Crystals of space group Pm, calculated formation energy and mean nearest-neighbour distance

In the table, 11 crystals of space group Pm are given with their formation energy and mean nearest-neighbour distance, which were obtained from PBE+D3(BJ) calculations in GPAW 26.7.0.

<table>
<tr><th>crystal</th><th>formation energy (eV/atom)</th><th>mean nearest-neighbour distance (Å)</th></tr>
<tr><td>Hf2TiSnS8</td><td>-1.31</td><td>2.4927</td></tr>
<tr><td>NbMo3Se4S4</td><td>-0.89</td><td>2.4488</td></tr>
<tr><td>HfPtSe2S2</td><td>-0.89</td><td>2.4826</td></tr>
<tr><td>LuVAs2Cl2</td><td>-0.86</td><td>2.4571</td></tr>
<tr><td>W2SeS3</td><td>-0.86</td><td>2.4257</td></tr>
<tr><td>NbW2MoSe5S3</td><td>-0.80</td><td>2.4624</td></tr>
<tr><td>ScNbP2I2</td><td>-0.77</td><td>2.5820</td></tr>
<tr><td>Nb2Pt2Se7S</td><td>-0.55</td><td>2.5005</td></tr>
<tr><td>SiSnTe2S2</td><td>-0.21</td><td>2.5158</td></tr>
<tr><td>Bi3SbTe6</td><td>-0.20</td><td>3.0556</td></tr>
<tr><td>GaGeSnSb3Te8</td><td>-0.08</td><td>2.9150</td></tr>
</table>

A tendency can be seen for the mean nearest-neighbour distance to be larger in crystals whose formation energy is higher. W2SeS3 and Hf2TiSnS8 go against this. Although the formation energy of W2SeS3 (-0.86 eV/atom) is higher than that of Hf2TiSnS8 (-1.31 eV/atom), a smaller mean nearest-neighbour distance is obtained for W2SeS3: 2.4257 Å against 2.4927 Å. The tendency is also broken by LuVAs2Cl2 and HfPtSe2S2. With -0.86 eV/atom, the formation energy of LuVAs2Cl2 is higher than the -0.89 eV/atom of HfPtSe2S2, whereas its mean nearest-neighbour distance of 2.4571 Å is smaller than the 2.4826 Å of HfPtSe2S2. The largest mean nearest-neighbour distance in the table is found for Bi3SbTe6 (3.0556 Å), the smallest for W2SeS3 (2.4257 Å).

It should be kept in mind that some of these crystals exist only on paper. Calculations of this kind do not establish whether they can be made.